### Crystals that contain sulfur compared by effective electron mass, band gap and effective hole mass

Values for effective electron mass, band gap and effective hole mass of 10 crystals that contain sulfur come from LDA calculations run in PySCF 2.15.1. All structures had been relaxed with PBE+D3(BJ) before these runs.

```
crystal   structure  electron mass (mₑ)  band gap (eV)  hole mass (mₑ)
Sb2TeSeS        R3m               0.107           0.33           0.184
Sn3Se2S4         Cm               0.315           0.71           0.685
In2SeS       P6_3mc               0.078           0.35           0.135
SnS2         P6_3mc               0.336           0.82           0.800
WSeS          P-3m1               0.470           0.69           0.683
Bi2SeS2          Pm               0.156           0.34           0.236
Sn2SeS3       P-3m1               0.379           0.78           0.655
TaReS4           Pm               0.475           0.52           0.678
As2Se2S          Cm               0.150           0.62           0.323
MoSeS        P6_3mc               0.533           0.64           0.748
```

The effective hole mass ranges from 0.135 mₑ for In2SeS to 0.800 mₑ for SnS2. Crystals with a larger band gap mostly have a larger effective hole mass too. Compare Sn2SeS3 and MoSeS: the band gap of Sn2SeS3 is larger (0.78 eV against 0.64 eV), while its effective hole mass is smaller (0.655 mₑ against 0.748 mₑ).